# Volume per atom and lattice parameter c for a set of crystals of space group C222

This table covers 9 crystals of space group C222. The columns give volume per atom and lattice parameter c, calculated with vdW-DF-cx using SIESTA 5.4.2.

| crystal | volume per atom (Å³) | c (Å) |
|---|---|---|
| CuAuSn8 | 25.024 | 6.55 |
| NiAgSn8 | 24.480 | 6.50 |
| NiAuSn8 | 24.355 | 6.50 |
| NiPdSn8 | 23.702 | 6.38 |
| NiCuSn8 | 23.548 | 6.35 |
| CoCuSn8 | 23.307 | 6.30 |
| Zn5TeSeS3 | 22.283 | 5.64 |
| Ti2GeO6 | 18.654 | 6.21 |
| HfSi2O6 | 17.043 | 5.99 |

On the whole, the volume per atom follows the lattice parameter c upward. One exception involves Ti2GeO6 and Zn5TeSeS3. Of the two, Ti2GeO6 has the larger lattice parameter c, 6.21 Å to 5.64 Å. Its volume per atom, at 18.654 Å³, is smaller than the 22.283 Å³ of Zn5TeSeS3. CuAuSn8 has the largest volume per atom in the table, at 25.024 Å³. HfSi2O6 has the smallest, at 17.043 Å³.